## Crystals of space group P-43m: shear moduli

Using Quantum ESPRESSO at the PBEsol level, the shear moduli were obtained for 15 crystals of space group P-43m. They are listed below. Unlike the other columns, the mean atomic mass comes directly from the formula.

```
crystal      shear modulus (GPa)  mean atomic mass (u)
Mg3HgTe4                   11.99                 97.99
Cd4Se3S                    15.77                 89.83
Na2Cd3Te4                   8.12                 99.29
InB3P4                     79.81                 33.89
Hg4Te3S                    10.27                152.15
Na3LiBr4                    2.59                 49.44
Na3LiCl4                    3.49                 27.21
Hg4TeSe3                   13.46                145.86
CdHg3Se4                   14.28                128.76
Zn3HgS4                    27.55                 65.62
Be4Te3S                    45.71                 56.36
Sn3P4                      29.46                 68.58
Na3LiI4                     1.84                 72.94
HfTi3Ni4Si4                98.04                 55.77
Cd3HgSe4                   14.64                106.71
```

Across this table, the mean atomic mass gives no clear guide to the shear modulus. Crystals that contain sodium (4 of them) have an average shear modulus of 4.01 GPa, and the others one of 32.82 GPa. With almost equal mean atomic masses, 56.36 u for Be4Te3S and 55.77 u for HfTi3Ni4Si4, the two still differ clearly in shear modulus (45.71 GPa, 98.04 GPa).